The effective hole mass and lattice parameter b of crystals of space group P2/m that contain nitrogen

This section treats 7 crystals of space group P2/m that contain nitrogen. The table gives their effective hole mass and lattice parameter b, each computed with r2SCAN in the unnamed plane-wave code.

```
crystal       hole mass (mₑ)  b (Å)
Sc4Al3InN8              0.35  3.078
Sc4Al2GaInN8            0.33  3.097
Sc4AlGa2InN8            0.33  3.099
Sc4Ga3InN8              0.58  3.121
Sc5InN6                 0.48  3.205
Mg3Zn3N4                0.44  3.419
La4N3F3                 1.56  3.925
```

As a rule, though not without exception, the crystals with the larger lattice parameter b also show the larger effective hole mass. Compare Mg3Zn3N4 with Sc4Ga3InN8. The lattice parameter b of Mg3Zn3N4 is larger (3.419 Å against 3.121 Å), while its effective hole mass is smaller (0.44 mₑ against 0.58 mₑ). Averaged over the 3 crystals that contain aluminium, the lattice parameter b is 3.091 Å. For the rest of the table it is 3.417 Å.